Films that contain tin: calculated mean nearest-neighbour distance and work function

The table gives the mean nearest-neighbour distance and work function of 9 films that contain tin, all of which I computed at the PBEsol level using GPAW 26.7.0.

| crystal | crystal structure | film | mean nearest-neighbour distance (Å) | work function (eV) |
|---|---|---|---|---|
| CuPdSn2(010) | Pnnm | 10.6 Å | 2.635 | 4.4 |
| YAuSn(110) | half-Heusler | 9.4 Å | 2.821 | 3.9 |
| GeSn(10-10) | NiAs type | 6.7 Å | 2.849 | 4.5 |
| HfSn(11-20) | – | 8 Å, Hf at the surface | 2.967 | 3.7 |
| HfSnO4(010) | Cmmm | 3.4 Å | 2.039 | 5.9 |
| AgSn2(110) | I4/mmm | 6.8 Å | 2.894 | 4.4 |
| Ag2PdSn(010) | P2_1/m | 7.0 Å | 2.766 | 4.7 |
| BaCaGeSn(010) | – | 9 Å, Ba at the surface | 2.887 | 2.8 |
| Li2Sn5(100) | P4/mbm | 10.2 Å | 2.963 | 3.9 |

In terms of mean nearest-neighbour distance, HfSn(11-20) (2.967 Å) and HfSnO4(010) (2.039 Å) mark the two ends of the set. Crystals with a larger work function tend to have a smaller mean nearest-neighbour distance. Compare AgSn2(110) and YAuSn(110). The work function of AgSn2(110) is larger (4.4 eV against 3.9 eV), but its mean nearest-neighbour distance is larger (2.894 Å against 2.821 Å), contrary to the tendency.